## Formation energy and volume per atom computed for crystals that contain niobium

We used VASP with r2SCAN to calculate the formation energy and volume per atom of 7 crystals that contain niobium, and the table summarizes what came out. The mean atomic mass needs no calculation, as it follows from the formula alone.

| crystal | structure | mean atomic mass (u) | formation energy (eV/atom) | volume per atom (Å³) |
|---|---|---|---|---|
| ZrNbO4 | P2_12_12 | 41 | -3.211 | 12.24 |
| Li7NbO6 | R3 | 17 | -2.387 | 9.11 |
| TaNb5N6 | Amm2 | 61 | -1.378 | 10.85 |
| Nb4CN2 | I4/mmm | 59 | -1.008 | 12.15 |
| HfNb3Si2Ge2 | Pm | 82 | -0.539 | 16.40 |
| HfNb3Mo2C3 | P3m1 | 76 | -0.502 | 13.80 |
| TaNbC2 | Pmm2 | 74 | -0.274 | 11.57 |

At one end of the range sits HfNb3Si2Ge2, whose volume per atom is 16.40 Å³, and at the other end sits Li7NbO6, with 9.11 Å³. The volume per atom tends to follow the mean atomic mass, being larger for most crystals whose mean atomic mass is higher. A counterexample is TaNb5N6, whose mean atomic mass (61 u) is higher than that of ZrNbO4 (41 u) but whose volume per atom (10.85 Å³) is smaller than the value for ZrNbO4 (12.24 Å³).